Table of volume per atom and density for crystals of space group P6/mmm

For 13 crystals of space group P6/mmm, volume per atom and density were computed using PBEsol in the unnamed plane-wave code, and the results are collected below. Mean atomic masses come from the formulas, not from the calculations.

| crystal | volume per atom (Å³) | mean atomic mass (u) | density (g/cm³) |
|---|---|---|---|
| CrB2 | 7.4 | 24.5 | 5.51 |
| Be | 8.0 | 9.0 | 1.87 |
| TiBe12 | 8.6 | 12.0 | 2.31 |
| Fe | 11.8 | 55.8 | 7.86 |
| YB2 | 11.8 | 36.8 | 5.17 |
| FeGe | 13.8 | 64.2 | 7.74 |
| Os | 14.3 | 190.2 | 22.12 |
| ScSi2 | 16.4 | 33.7 | 3.40 |
| MgMn6Sn6 | 16.9 | 82.0 | 8.06 |
| Cd | 21.6 | 112.4 | 8.65 |
| TlPt | 23.0 | 199.7 | 14.43 |
| Sb | 26.5 | 121.8 | 7.64 |
| Rb | 87.0 | 85.5 | 1.63 |

In general, mean atomic mass and volume per atom go up together here, with a few departures. Compare Os with Rb. The mean atomic mass of Os is 190.2 u, that of Rb 85.5 u, and yet the volume per atom of Os (14.3 Å³) is smaller than that of Rb (87.0 Å³). Of all entries, Rb has the largest volume per atom (87.0 Å³) and CrB2 the smallest (7.4 Å³).